**Debye temperature and volume per atom of crystals that contain nickel**

This covers 11 crystals that contain nickel. For each one the table gives Debye temperature and volume per atom, calculated with PBEsol in the unnamed code.

| crystal | elastic Debye temperature (K) | volume per atom (Å³) |
|---|---|---|
| VNi2 (Immm) | 512.2 | 10.989 |
| Mn2ZnNi (P4/mmm) | 408.0 | 12.280 |
| NiPd (P4/mmm) | 395.5 | 12.619 |
| NbV5Ni2 (P-4m2) | 509.1 | 12.888 |
| AlGa8Ni6 (R-3) | 440.8 | 13.480 |
| ZnNiAg2 (P4/mmm) | 320.8 | 14.180 |
| MnInNiRh (Pmmm) | 368.1 | 14.208 |
| NiPd2Sn (P4/mmm) | 350.5 | 14.685 |
| NiAg3 (P-6m2) | 280.2 | 15.141 |
| Nb5VNi2 (P-4m2) | 421.8 | 15.343 |
| SrTaNiAs2 (I-4m2) | 230.7 | 20.022 |

If you sort by volume per atom, the Debye temperature mostly drops as you go. A larger volume per atom tends to mean a lower Debye temperature. The trend breaks for Nb5VNi2 and ZnNiAg2. Their volumes per atom are 15.343 Å³ and 14.180 Å³, their Debye temperatures 421.8 K and 320.8 K. So Nb5VNi2 has the larger volume per atom but a higher Debye temperature. Likewise for NbV5Ni2 and Mn2ZnNi. For NbV5Ni2 the volume per atom is 12.888 Å³, for Mn2ZnNi it is 12.280 Å³. So NbV5Ni2 has the larger volume per atom. But the Debye temperature of NbV5Ni2 (509.1 K) is higher than that of Mn2ZnNi (408.0 K). For volume per atom, SrTaNiAs2 is at the top with 20.022 Å³. VNi2 is at the bottom with 10.989 Å³.